Calculated with r2SCAN in VASP: Debye temperature, Young's modulus and elastic constant C13 for 16 crystals that contain mercury.

```
crystal             elastic Debye temperature (K)  Young's modulus (GPa)  C13 (GPa)
KHgSb (P6_3/mmc)                            165.6                     38       7.74
HgSe (P3_121)                               123.2                     26      10.94
HgSe (P3_221)                               123.2                     26      10.94
Cd2HgTe3 (P3m1)                             151.6                     38      26.86
GaHgSbTe (R3m)                              190.2                     58      27.49
MgHg2Te2S (P3m1)                            154.0                     36      29.91
Hg2TeSe (R3m)                               137.1                     36      30.54
AlHgSbSe (R3m)                              211.7                     61      31.45
Cd2HgTe3 (I-4m2)                            151.8                     38      34.67
Hg4Te3Se (P-4m2)                            134.2                     35      37.44
MgHg3Se2S2 (R3m)                            170.3                     41      38.69
MgHgPb2As4 (I-4)                            189.3                     53      39.41
MgHgSn2As4 (I-4)                            231.3                     65      43.81
MgHgSe2 (P-4m2)                             182.7                     42      44.13
Cd5HgSeS5 (P31m)                            196.0                     44      44.19
Au2HgSiTe4 (I-42m)                          154.7                     43      46.51
```

Young's modulus tends to be higher where Debye temperature is higher. One exception: the Debye temperature of MgHg2Te2S is higher than that of Cd2HgTe3 (P3m1), 154.0 K against 151.6 K, yet its Young's modulus, 36 GPa, is lower than 38 GPa. The 3 crystals that contain antimony have a mean Debye temperature of 189.2 K, the rest 161.5 K.